## Fermi velocity, shear modulus and volume per atom of elemental crystals

The values below are calculated, not measured. They give the Fermi velocity, shear modulus and volume per atom of 7 elemental crystals, from r2SCAN runs in the unnamed code.

\begin{tabular}{lrrrr}
\hline
crystal & structure & mean Fermi velocity (×10⁵ m/s) & shear modulus (GPa) & volume per atom (Å³) \\
\hline
Hf & fcc & 4.6 & 50.17 & 22.40 \\
Cr & bcc & 5.7 & 140.78 & 11.32 \\
Re & fcc & 7.7 & 202.51 & 14.76 \\
Os & hcp & 8.2 & 280.93 & 14.01 \\
Na & hcp & 10.9 & 2.92 & 37.73 \\
Au & P6\_3/mmc & 14.0 & 20.46 & 17.55 \\
Sb & bcc & 14.8 & 23.79 & 26.93 \\
\hline
\end{tabular}

Crystals with a higher shear modulus mostly have a smaller volume per atom. There are exceptions. Compare Hf and Au: shear modulus 50.17 GPa and 20.46 GPa, volume per atom 22.40 Å³ and 17.55 Å³. Here the crystal with the higher shear modulus has the larger volume per atom, against the trend.